The table below lists mean nearest-neighbour distances for 10 crystals of space group P3m1, calculated with LDA in CP2K 2026.2. The mean atomic mass is not a calculated result. It follows from the formula.

| crystal | mean nearest-neighbour distance (Å) | mean atomic mass (u) |
|---|---|---|
| Ti2TeSe3 | 2.569 | 76.71 |
| Al2CuSnS5 | 2.411 | 44.06 |
| GaIn3Se2S2 | 2.525 | 79.53 |
| Ga3InAs2P2 | 2.401 | 66.97 |
| Zn4SeS3 | 2.313 | 54.58 |
| SnC | 2.145 | 65.36 |
| Si3GeC2 | 1.951 | 30.15 |
| ZrMoCN | 2.202 | 53.30 |
| Sn2TeSe2S | 2.752 | 92.50 |
| Hg2TeSe | 2.677 | 151.94 |

- Mean nearest-neighbour distance generally follows mean atomic mass: crystals whose mean atomic mass is higher mostly have a larger mean nearest-neighbour distance.
- Compare SnC and Al2CuSnS5: SnC has the higher mean atomic mass (65.36 u, 44.06 u), yet its mean nearest-neighbour distance of 2.145 Å is smaller than that of Al2CuSnS5, 2.411 Å.
- Sn2TeSe2S has the largest mean nearest-neighbour distance, 2.752 Å, and Si3GeC2 the smallest, 1.951 Å.